Here you find 9 point defects in crystals that contain silicon with their change in volume per atom and distance to the site's neighbours, each calculated with PBEsol in CP2K 2026.2.

```
crystal   crystal structure                                                             defect  change in volume (%)  mean distance to neighbours (Å)
SrAg2Si2             I4/mmm                                                             10% Cu                  −1.3                            2.473
SiSn5                 P-3m1                                          P-doped, cell of 36 atoms                  −1.3                            2.548
SiGe6                    Cm                                                           4.17% Ga                  −0.1                            2.423
Si7Sn                 P-4m2                                                           3.57% Ga                   0.4                            2.404
SiGe2Sn                Pmm2                                                              25% P                   0.6                            2.582
HfPdSi                 Pnma                                                           12.5% As                   0.7                            2.686
Si3GeSn4               Pmm2                                                           8.33% As                   0.8                            2.665
CoSi2                  R-3m  Au-doped, −1% biaxial strain in the (111) plane, cell of 24 atoms                   2.5                            2.478
Si5GeC4               I-4m2                                                            12.5% P                   7.9                            2.242
```

The distance to the site's neighbours goes up and down with no clear dependence on the change in volume per atom. HfPdSi with 12.5% As has the largest distance to the site's neighbours in the table, 2.686 Å, and Si5GeC4 with 12.5% P has the smallest, 2.242 Å.